I calculated the volume per atom and density of 18 crystals of space group P4mm with PBEsol. The program used was VASP. The results are collected in the table. The mean atomic mass is not a calculated result. It follows directly from the chemical formula.

```
crystal,volume per atom (Å³),mean atomic mass (u),density (g/cm³)
LiHfH5,7.31,27,6.2
Ni3Si,10.37,51,8.2
SrMg3O4,11.81,28,3.9
AlCu,12.91,45,5.8
Ti5Al11,15.54,34,3.6
Zr2P3S,16.42,51,5.2
Mg3ZnS4,16.99,33,3.3
AuGe,17.89,135,12.5
La2BrClO2,19.82,71,5.9
NaCl,20.49,29,2.4
BiS,21.84,121,9.2
PbS,22.92,120,8.7
NiCl3,23.08,41,3.0
SnSe,26.27,99,6.2
NaScTe2,26.42,81,5.1
Ba2IBrF2,26.78,87,5.4
HgTe,27.09,164,10.1
RbBr,35.12,83,3.9
```

The table spans values of the density from 2.4 g/cm³ to 12.5 g/cm³. The top value is found for AuGe. The bottom value is found for NaCl. The columns for density and mean atomic mass show a trend. The mean atomic mass mostly increases as the density increases. One exception can be seen when LiHfH5 is compared with RbBr. LiHfH5 has the higher density, 6.2 g/cm³ against 3.9 g/cm³. But its mean atomic mass is lower, 27 u against 83 u. RbBr is less dense than LiHfH5. This happens although the atoms of RbBr are heavier. Its volume per atom of 35.12 Å³ is larger than the 7.31 Å³ of LiHfH5. That volume difference is the whole explanation. The 3 crystals that contain chlorine have a mean density of 3.8 g/cm³. The other crystals have a mean density of 6.5 g/cm³.